# Maximum atomic spin moment and maximum gap near the Fermi level across a set of point defects in crystals that contain oxygen

Below are maximum atomic spin moment and maximum gap near the Fermi level for 10 point defects in crystals that contain oxygen. Every value is a calculated result. The calculations used LDA and were run in SIESTA 5.4.2. The structures used here come from a prior relaxation with r2SCAN.

```
crystal,crystal structure,defect,max. spin moment of an atom (μB),max. gap near the Fermi level (eV)
Li2SiO3,Cmc2_1,"Al-doped, cell of 36 atoms",0.36,5.061
TaInO4,P2/c,25% Zn,0.10,3.491
GaHO2,Pmn2_1,"Mg-doped, cell of 32 atoms",0.20,3.342
Y2TaNbO8,C2,"H interstitial, cell of 25 atoms",0.64,3.311
SiGe3O8,C2,"In-doped, cell of 24 atoms",0.42,3.220
Sc2SiGeO7,Cm,7.14% N,0.67,2.726
Y2Ti2O7,Fd-3m,"Li interstitial, cell of 45 atoms",0.22,2.630
Ba3MgNb2O9,P-3m1,"Ba vacancy (site 1 of 2), cell of 29 atoms",0.36,2.444
SrSiO3,cubic perovskite,"H-doped, cell of 40 atoms",0.34,2.212
Si3GeO8,C2,"Cu interstitial, cell of 25 atoms",0.30,2.041
```

No clear tendency links the maximum gap near the Fermi level to the maximum atomic spin moment in these data.